Point defects in crystals that contain ruthenium, distance to the site's neighbours and change in volume per atom

For 9 point defects in crystals that contain ruthenium we now have distance to the site's neighbours and change in volume per atom, calculated at the CHGNet 0.3.0 level in the chgnet package. They are all in the table.

| crystal | crystal structure | defect | mean distance to neighbours (Å) | change in volume (%) |
|---|---|---|---|---|
| CaRuO3 | Pnma | N-doped, cell of 40 atoms | 1.85 | 0.0 |
| SrRuO3 | Imma | 16.7% N | 1.86 | 0.3 |
| RuWO4 | Cmmm | 12.5% N, −2% biaxial strain in the (010) plane | 1.89 | −0.3 |
| RuO2 | rutile | 12.5% N | 1.91 | 1.3 |
| LiCrRu2 | Heusler | Ni-doped, cell of 32 atoms | 2.52 | −0.6 |
| BaRu2As2 | I4/mmm | 10% Zn | 2.59 | −0.3 |
| ZnRu2Si | P4/mmm | 6.25% Fe | 2.67 | −0.6 |
| NiRuMo6 | Pm-3 | Al-doped, cell of 32 atoms | 2.80 | 0.7 |
| Pt2Ru3 | I4/mmm | 10% Pd, −0.8% biaxial strain in the (001) plane | 2.81 | 0.0 |

RuWO4 with 12.5% N and RuO2 with 12.5% N sit side by side in distance to the site's neighbours, at 1.89 Å and 1.91 Å, but come apart in change in volume per atom, at −0.3 % and 1.3 %. There is no obvious pattern linking change in volume per atom to distance to the site's neighbours among these crystals.